Listed here are work function and density of states near the Fermi level for 11 films with (11-20) faces. They were obtained from calculations with GPAW 26.7.0 at the PW91 level. All calculations used geometries relaxed beforehand with PBEsol.

| crystal | crystal structure | film | work function (eV) | DOS within 0.2 eV of the Fermi level (states/eV per atom) |
|---|---|---|---|---|
| ZrHf(11-20) | WC type | 4.8 Å | 3.28 | 1.26 |
| Ti7S5O2(11-20) | – | 11 Å, O at the surface | 3.08 | 0.51 |
| BaSi2(11-20) | P6/mmm | 4.1 Å | 3.31 | 0.39 |
| Sr5Si5Ge3Sn2(11-20) | – | 11 Å, Sn at the surface | 3.42 | 0.45 |
| Si2GeC(11-20) | R3m | 5.3 Å | 4.93 | 0.47 |
| MgBC(11-20) | P-6m2 | 7.1 Å | 3.41 | 0.19 |
| Sr5Zn2Si5Ge3(11-20) | – | 11 Å, Zn at the surface | 3.35 | 0.44 |
| Sr5Si5Ge3Pb2(11-20) | – | 11 Å, Pb at the surface | 3.30 | 0.44 |
| Ti7Se2S5(11-20) | – | 11 Å, Se at the surface | 3.77 | 0.55 |
| Ti7Te2S5(11-20) | – | 11 Å, Te at the surface | 3.71 | 0.73 |
| Ta3W2C5(11-20) | – | 8 Å, W at the surface | 4.63 | 0.60 |

Sorting the crystals by density of states near the Fermi level gives no systematic ordering of the work function. The density of states near the Fermi level ranges from 0.19 states/eV per atom for MgBC(11-20) to 1.26 states/eV per atom for ZrHf(11-20).